Below are 16 crystals of space group Amm2. For each, minimum optical phonon frequency, Young's modulus and maximum zone-centre phonon frequency without LO shift were calculated with MACE-MPA-0, using MACE 0.3.16.

```
crystal,min. optical phonon at Γ (cm⁻¹),Young's modulus (GPa),"max. phonon at Γ, no LO shift (cm⁻¹)"
Fe3CoNi2B6,145.4,343.08,717
ScGaB2N4,144.0,167.65,824
Al3CoRhRu,140.7,298.36,348
NbWSi2Ge2,128.1,320.54,330
W4Si7Ge,108.9,471.87,398
Fe4CoNi,104.3,209.08,277
Li4Co3MoP4,90.2,91.83,405
Zn3CuO4,73.4,82.38,499
Hf3Ti3Al2Ni,70.7,143.18,280
NiIrSi,70.4,139.18,407
KScZr2O6,59.5,85.02,772
Ni2Cu3AgSn2,53.1,100.29,197
MgZn2CdO4,47.5,73.50,549
SrRu2PbO6,45.6,133.70,511
Ti5NbO10,36.1,91.09,534
La2TiFeO6,31.1,38.99,718
```

The Young's modulus is highest for W4Si7Ge (471.87 GPa) and lowest for La2TiFeO6 (38.99 GPa). Sorted by Young's modulus, the crystals show a mostly rising minimum optical phonon frequency. A crystal with a higher Young's modulus usually has a higher minimum optical phonon frequency. Compare SrRu2PbO6 and Zn3CuO4. For SrRu2PbO6, the Young's modulus is 133.70 GPa, for Zn3CuO4 it is 82.38 GPa. So the Young's modulus of SrRu2PbO6 is higher. But the minimum optical phonon frequency of SrRu2PbO6, 45.6 cm⁻¹, is lower than that of Zn3CuO4, 73.4 cm⁻¹. W4Si7Ge and ScGaB2N4 likewise do not follow the tendency. For W4Si7Ge, the Young's modulus is 471.87 GPa. For ScGaB2N4, it is 167.65 GPa. The minimum optical phonon frequency is 108.9 cm⁻¹ for W4Si7Ge and 144.0 cm⁻¹ for ScGaB2N4. So W4Si7Ge has the higher Young's modulus, but its minimum optical phonon frequency is lower. For the 3 crystals that contain silicon, the Young's modulus averages 310.53 GPa. For the remaining crystals it averages 142.93 GPa. Li4Co3MoP4 and Ti5NbO10 have nearly the same Young's modulus, 91.83 GPa and 91.09 GPa. Their minimum optical phonon frequency differs clearly: 90.2 cm⁻¹ against 36.1 cm⁻¹. These calculations do not show whether all of these crystals can be made. Some exist only on paper.